## Effective hole mass, static permittivity and electronic permittivity of crystals of three elements

We calculated the effective hole mass, static permittivity and electronic permittivity of 13 crystals of three elements with PBEsol, using VASP 6.6.1. The results are listed below.

| crystal | structure | hole mass (mₑ) | static relative permittivity | electronic relative permittivity |
|---|---|---|---|---|
| MgSeO4 | Cmcm | 2.0 | 7 | 3.0 |
| Ti3GeO8 | P2/m | 2.0 | 127 | 6.9 |
| TaBO4 | I4_1/amd | 1.9 | 14 | 5.2 |
| TiGeO4 | P-42_1m | 1.6 | 142 | 6.2 |
| LuBO3 | R-3c | 1.3 | 13 | 3.5 |
| Al2SeS | Pmn2_1 | 0.8 | 10 | 6.6 |
| TiSeS | I2_12_12_1 | 0.8 | 12 | 8.7 |
| Si7SnC8 | Pm | 0.6 | 11 | 7.6 |
| Si2SnC3 | Cmc2_1 | 0.6 | 12 | 8.2 |
| Al2CS | R3m | 0.5 | 11 | 7.2 |
| Ca2SbI | R-3m | 0.5 | 14 | 7.3 |
| Al3As2P | Cmc2_1 | 0.3 | 11 | 9.2 |
| Li2Zn3Te4 | P-43m | 0.2 | 11 | 7.9 |

The effective hole mass and the electronic permittivity tend to move in opposite directions: a larger effective hole mass usually comes with a lower electronic permittivity. The tendency does not hold for TiSeS and Al2CS. Although TiSeS has a larger effective hole mass (0.8 mₑ against 0.5 mₑ), its electronic permittivity of 8.7 is higher than the 7.2 of Al2CS.